This table covers 10 crystals that contain oxygen. The columns give minimum direct gaps, calculated with WC in ABINIT. The crystal structures were relaxed beforehand with PBEsol, a different method. The column for mean atomic mass is not a result of the calculations. It is taken from the formula.

```
crystal            minimum direct gap (eV)  mean atomic mass (u)
ZrHfPb2O6 (Pmm2)                      2.45                 78.01
PbTiO3 (P4mm)                         2.21                 60.61
Hf2TiSiO8 (Cmm2)                      2.12                 46.74
SrTiO3 (P4mm)                         2.25                 36.70
SiO2 (Fd-3m)                          5.58                 20.03
LuAlO3 (P6_3/mmc)                     3.79                 49.99
Ba3ZrTi2O9 (P4mm)                     2.02                 49.53
ZnAlGaO4 (R3m)                        1.88                 32.30
Ba2ZrTiO6 (Amm2)                      3.06                 50.97
HfSnO4 (R-3m)                         2.78                 60.20
```

The minimum direct gap is largest for SiO2 (5.58 eV) and smallest for ZnAlGaO4 (1.88 eV). Sorting by mean atomic mass gives no clear order in the minimum direct gap. For the 5 crystals that contain titanium, the minimum direct gap averages 2.33 eV. For the remaining crystals it averages 3.30 eV.